Formation energy, density and volume per atom of crystals that contain sulfur

Each row of the table is one of 8 crystals that contain sulfur, and the columns give the formation energy, density and volume per atom. These numbers were not measured but calculated, with r2SCAN+D3(BJ) in VASP 6.6.1.

```
crystal,formation energy (eV/atom),density (g/cm³),volume per atom (Å³)
CS2 (R-3c),0.187,1.622,25.986
Nb2Sn2SeS7 (P3m1),-0.704,4.712,21.340
ZrHfMo2S8 (Pm),-1.264,5.024,19.777
NbSn3Se3S5 (P3m1),-0.422,5.131,22.823
V2ReWS8 (Pmm2),-0.990,5.839,17.263
Bi2Sb2S3 (R-3m),-0.323,6.507,27.620
Tl8TeSe4S3 (P3m1),-0.219,7.326,30.809
LuS (rock salt),-2.234,9.103,18.883
```

The crystal with the largest volume per atom is Tl8TeSe4S3 (30.809 Å³), and the one with the smallest volume per atom is V2ReWS8 (17.263 Å³). The formation energy and the volume per atom tend to go together here. In most cases, a crystal whose formation energy is higher also has a volume per atom that is larger, although there can be exceptions. One exception is given by CS2 and Bi2Sb2S3, with values of formation energy of 0.187 eV/atom and -0.323 eV/atom and values of volume per atom of 25.986 Å³ and 27.620 Å³. Here the crystal with the higher formation energy, CS2, has the smaller volume per atom. We should add that whether every one of these crystals can be made is not something these calculations reveal. Some of them are only on paper.